## Outward shift of the neighbours, defect formation energy and maximum shift of a host atom across point defects in crystals that contain silicon

This table covers 7 point defects in crystals that contain silicon. Their outward shift of the neighbours, defect formation energy and maximum shift of a host atom were calculated in MACE 0.3.16 at the MACE-MPA-0 level.

| crystal | crystal structure | defect | mean outward shift of neighbours (Å) | defect formation energy (eV) | max. shift of a host atom (Å) |
|---|---|---|---|---|---|
| Si2Ge3C3 | P3m1 | Ge-on-Si antisite (site 1 of 2), cell of 32 atoms | 0.0 | 0.375 | 0.131 |
| SiGe | Cm | Ge-on-Si antisite (site 4 of 5), cell of 30 atoms | 0.0 | 0.049 | 0.040 |
| Si2GeC | R3m | C-on-Ge antisite, cell of 28 atoms | -0.4 | 3.522 | 0.383 |
| CoNiSi4 | Pmmn | Co-on-Ni antisite, cell of 24 atoms | 0.0 | -0.389 | 0.037 |
| Si2GeN4 | P2_1/m | N vacancy (site 1 of 4), cell of 27 atoms | -0.1 | 3.645 | 0.250 |
| SiGeO4 | Pc | O vacancy (site 1 of 4), cell of 23 atoms | -0.3 | 3.651 | 0.719 |
| Si4SnC5 | R3m | Si-on-Sn antisite, cell of 40 atoms | -0.2 | -2.632 | 0.245 |

Crystals with a larger maximum shift of a host atom tend to have a smaller outward shift of the neighbours. Compare the N vacancy in Si2GeN4 and the Si-on-Sn antisite in Si4SnC5: the N vacancy in Si2GeN4 has the larger maximum shift of a host atom, 0.250 Å against 0.245 Å, yet its outward shift of the neighbours of -0.1 Å is larger than the -0.2 Å found for the Si-on-Sn antisite in Si4SnC5.

Energies of the defects, all neutral, refer to exchange of atoms with the pure elements.